What follows are calculated maximum atomic spin moment, volume per atom and formation energy for 14 crystals of four elements. I did the calculations in VASP at the PBE+U level. Unlike the other columns, the mean atomic mass needs no calculation. The formula determines it.

| crystal | structure | max. spin moment of an atom (μB) | volume per atom (Å³) | mean atomic mass (u) | formation energy (eV/atom) |
|---|---|---|---|---|---|
| Na2Mn2Si2O7 | Ama2 | 4.58 | 13.6 | 25 | −2.64 |
| Li4Ti3Mn5O16 | Cm | 4.41 | 10.5 | 25 | −2.55 |
| Na2GaFeF7 | Imma | 3.78 | 13.4 | 28 | −2.90 |
| K2ZnCoF6 | P4/mmm | 2.76 | 14.0 | 32 | −2.74 |
| RbVMn2O7 | P2/c | 2.91 | 12.6 | 33 | −1.82 |
| Rb2NiP2O7 | Cm | 1.84 | 14.7 | 34 | −2.43 |
| Sr2CaV2O7 | I4/mmm | 0.96 | 12.8 | 36 | −2.96 |
| KNb2CoO7 | Pmc2_1 | 3.00 | 13.6 | 36 | −2.46 |
| K2MnSn2O6 | C222_1 | 4.57 | 19.7 | 42 | −1.93 |
| Ba2CaNi3O6 | Fmmm | 1.69 | 15.1 | 49 | −2.01 |
| BaLaNiO4 | Cmcm | 1.47 | 14.2 | 57 | −2.61 |
| Cs3NiCuO4 | Cmcm | 0.00 | 20.6 | 65 | −1.29 |
| VTl4HgO5 | Cmcm | 0.94 | 19.5 | 104 | −1.18 |
| SrEu2BiSb4 | I4/mcm | 6.75 | 32.5 | 136 | −0.59 |

As far as I can see, volume per atom and mean atomic mass tend to rise together here. Na2Mn2Si2O7 and RbVMn2O7 don't fit the trend. Although Na2Mn2Si2O7 has the larger volume per atom (13.6 Å³ versus 12.6 Å³), its mean atomic mass is lower: 25 u against 33 u. K2ZnCoF6 and Sr2CaV2O7 likewise do not fit. Although the volume per atom of K2ZnCoF6 is larger (14.0 Å³ versus 12.8 Å³), K2ZnCoF6 has a mean atomic mass of 32 u, which is lower than the 36 u I got for Sr2CaV2O7. SrEu2BiSb4 comes out on top in volume per atom at 32.5 Å³, while Li4Ti3Mn5O16 sits at the bottom with 10.5 Å³. I find almost equal volumes per atom for K2MnSn2O6 and VTl4HgO5, 19.7 Å³ and 19.5 Å³, yet the mean atomic mass is 42 u for one and 104 u for the other.